Using the unnamed code and r2SCAN, we calculated the shear modulus, transverse speed of sound and volume per atom for 9 crystals that contain iridium, and the table shows the results. The average atomic mass comes from the chemical formula rather than from the calculations.

\begin{tabular}{lrrrrr}
\hline
crystal & structure & shear modulus (GPa) & transverse speed of sound (km/s) & mean atomic mass (u) & volume per atom (Å³) \\
\hline
IrSb3 & Im-3 & 68.89 & 2.7 & 139.4 & 25.4 \\
AlCuAgIr & P3m1 & 66.76 & 2.4 & 97.7 & 14.4 \\
LiIr2Si & Heusler & 141.04 & 3.1 & 104.9 & 12.0 \\
IrP3 & Im-3 & 127.61 & 4.2 & 71.3 & 16.3 \\
LiCoIrSi & P3m1 & 129.85 & 3.5 & 71.5 & 11.1 \\
ScIrSi3 & I4mm & 45.64 & 2.6 & 64.3 & 16.2 \\
LiCoIrSi & R-3m & 128.95 & 3.5 & 71.5 & 11.1 \\
Cu2RhIr & P3m1 & 99.98 & 2.7 & 105.6 & 13.0 \\
CuIr & Pmmn & 90.71 & 2.4 & 127.9 & 13.2 \\
\hline
\end{tabular}

No crystal in the table exceeds the shear modulus of LiIr2Si, at 141.04 GPa, and none falls below that of ScIrSi3, at 45.64 GPa. Look down the table and a trend appears: crystals whose shear modulus is higher usually have a transverse speed of sound that is higher. Not every crystal fits. LiIr2Si has a shear modulus of 141.04 GPa and IrP3 one of 127.61 GPa, so the shear modulus of LiIr2Si is higher. Yet the transverse speed of sound of LiIr2Si is lower: 3.1 km/s against 4.2 km/s.